## Crystals of three elements: net spin moment per atom, density and degree of spin polarisation near the Fermi level

For 7 crystals of three elements, I ran PBEsol calculations in VASP 6.6.1 and collected the net spin moment per atom, density and degree of spin polarisation near the Fermi level in the table below.

\begin{tabular}{lrrrr}
\hline
crystal & structure & net moment per atom (μB) & density (g/cm³) & degree of spin polarisation (\%) \\
\hline
LaSmCl6 & P-6 & 0.6 & 4.18 & 99.9 \\
BaCo3O4 & Cmmm & 0.5 & 5.48 & 79.2 \\
Co2NiCu & P3m1 & 0.9 & 9.41 & 56.7 \\
NdCo2Ge2 & I4/mmm & 0.7 & 8.51 & 56.5 \\
Co3Pb2S2 & R-3m & 0.1 & 9.65 & 41.1 \\
Co2NiIr & P2\_1/m & 1.0 & 13.36 & 21.6 \\
HfVNi6 & P-6m2 & 0.1 & 10.41 & 19.9 \\
\hline
\end{tabular}

The density and the degree of spin polarisation near the Fermi level tend to move in opposite directions in this table. An exception to this is Co2NiCu compared with NdCo2Ge2. Its density is higher (9.41 g/cm³ against 8.51 g/cm³), and still its degree of spin polarisation near the Fermi level (56.7 %) is higher than that of NdCo2Ge2 (56.5 %).